### Product of resistivity and mean free path, density of states near the Fermi level and basal-plane Drude plasma energy for a set of crystals that contain silicon

Listed here are 6 crystals that contain silicon with their product of resistivity and mean free path, density of states near the Fermi level and basal-plane Drude plasma energy, each obtained from a PBE calculation in VASP. The crystal structures used here had been relaxed beforehand with PBEsol.

| crystal | structure | resistivity × mean free path (×10⁻¹⁶ Ω m²) | DOS within 0.2 eV of the Fermi level (states/eV per atom) | basal-plane Drude plasma energy (eV) |
|---|---|---|---|---|
| MoSi2 | I4/mmm | 53.10 | 0.085 | 2.2 |
| WSi2 | I4/mmm | 47.85 | 0.082 | 2.6 |
| TaSiC2 | R3m | 15.21 | 0.382 | 3.8 |
| NiRuSiGe | P4mm | 12.74 | 0.343 | 5.2 |
| VSi2 | I4/mmm | 11.43 | 0.401 | 5.1 |
| IrRuSiGe | P4mm | 10.27 | 0.466 | 6.1 |

At 6.1 eV, the basal-plane Drude plasma energy of IrRuSiGe is the highest in the set, while MoSi2 comes lowest with 2.2 eV. As a rule, a larger product of resistivity and mean free path goes along with a lower basal-plane Drude plasma energy in this table. Against this trend, NiRuSiGe has a larger product of resistivity and mean free path than VSi2 (12.74 ×10⁻¹⁶ Ω m² and 11.43 ×10⁻¹⁶ Ω m²), but its basal-plane Drude plasma energy of 5.2 eV is higher than the 5.1 eV of VSi2.